## Table of crystals of space group Pm-3m that contain hydrogen with density and lattice parameter a

For 12 crystals of space group Pm-3m that contain hydrogen I ran PBE calculations in Quantum ESPRESSO. The table gives the resulting density and lattice parameter a.

\begin{tabular}{lrr}
\hline
crystal & density (g/cm³) & a (Å) \\
\hline
RbNa3H4 & 1.802 & 5.266 \\
Na4H3I & 1.995 & 5.695 \\
Li4H3Cl & 1.191 & 4.520 \\
K4H3Br & 1.699 & 6.161 \\
Na4HI3 & 3.073 & 6.349 \\
Na3LiH4 & 1.292 & 4.684 \\
Rb3NaH4 & 2.387 & 5.820 \\
Na4HCl3 & 1.891 & 5.594 \\
Li4HCl3 & 1.794 & 5.000 \\
NaLi3H4 & 1.011 & 4.283 \\
Ba3CaH8 & 3.336 & 6.118 \\
Na4H3Cl & 1.519 & 5.225 \\
\hline
\end{tabular}

The density ranges from 1.011 g/cm³ for NaLi3H4 to 3.336 g/cm³ for Ba3CaH8. A higher density tends to go with a larger lattice parameter a, though not in every case. One exception: Na4H3I has a higher density than K4H3Br, 1.995 g/cm³ against 1.699 g/cm³, but its lattice parameter a is smaller, 5.695 Å against 6.161 Å. Crystals that contain lithium (4 of them) show a mean density of 1.322 g/cm³. The others show 2.213 g/cm³.